Basal-plane phonon-limited hole mobility at 300 K and mean nearest-neighbour distance for a set of crystals that contain tellurium

The table lists the basal-plane phonon-limited hole mobility at 300 K and mean nearest-neighbour distance of 9 crystals that contain tellurium, calculated with r2SCAN in VASP 6.6.1. The mobility also draws on other calculations: HSE06 bands from VASP, and GGA electron–phonon couplings from Quantum ESPRESSO. The mean atomic mass requires no calculation beyond the formula, so it is not a computed result.

| crystal | structure | mean atomic mass (u) | basal-plane phonon-limited hole mobility at 300 K (cm²/(V s)) | mean nearest-neighbour distance (Å) |
|---|---|---|---|---|
| ZnCdTe2 | P3m1 | 108.25 | 184.79 | 2.70 |
| Sr2TeSe | R-3m | 95.45 | 46.86 | 3.21 |
| MgZnTe2 | P3m1 | 86.22 | 93.54 | 2.69 |
| MgZnTe2 | R3m | 86.22 | 76.59 | 2.70 |
| ZrTeO | P4/nmm | 78.27 | 145.68 | 2.48 |
| MgTe | wurtzite | 75.95 | 26.61 | 2.80 |
| Ca2TeSe | P-6m2 | 71.68 | 28.12 | 3.07 |
| Ca2TeSe | R-3m | 71.68 | 76.77 | 3.05 |
| B2TeC | I-42d | 40.31 | 618.27 | 1.86 |

There is a tendency for the mean nearest-neighbour distance to be smaller where the basal-plane phonon-limited hole mobility at 300 K is higher. Sr2TeSe and MgTe go against this tendency. The basal-plane phonon-limited hole mobility at 300 K of Sr2TeSe is higher (46.86 cm²/(V s) against 26.61 cm²/(V s)), while its mean nearest-neighbour distance is larger: 3.21 Å against 2.80 Å. The basal-plane phonon-limited hole mobility at 300 K ranges from 26.61 cm²/(V s) for MgTe to 618.27 cm²/(V s) for B2TeC.